**Results: lattice parameter a, elastic constant C44 and transverse speed of sound for crystals of space group I4/mmm**

The table below lists the lattice parameter a, elastic constant C44 and transverse speed of sound of 10 crystals of space group I4/mmm, which I calculated with LDA in CP2K.

\begin{tabular}{lrrr}
\hline
crystal & a (Å) & C44 (GPa) & transverse speed of sound (km/s) \\
\hline
YSc2GaN4 & 4.56 & 132 & 4.8 \\
YSc2InN4 & 4.60 & 131 & 4.6 \\
VCo2Si2 & 3.50 & 65 & 3.6 \\
Ca4P2O & 4.43 & 42 & 4.2 \\
Ca4As2O & 4.47 & 42 & 3.6 \\
Ca4Sb2O & 4.60 & 32 & 3.1 \\
Ca4Bi2O & 4.64 & 28 & 2.5 \\
Ge3Te2S & 4.05 & 27 & 2.7 \\
Pb3SeS2 & 4.16 & 21 & 2.1 \\
SnPb2SeS2 & 4.12 & 20 & 2.2 \\
\hline
\end{tabular}

On the whole, the elastic constant C44 is higher where the transverse speed of sound is higher. I note Ca4P2O against VCo2Si2 as an exception: the transverse speed of sound is 4.2 km/s vs. 3.6 km/s, so the transverse speed of sound of Ca4P2O is higher, while its elastic constant C44, 42 GPa, is lower than the 65 GPa I get for VCo2Si2. Averaged over the 3 crystals that contain sulfur, the elastic constant C44 is 23 GPa. For the rest it is 67 GPa. The elastic constant C44 ranges from 20 GPa for SnPb2SeS2 to 132 GPa for YSc2GaN4.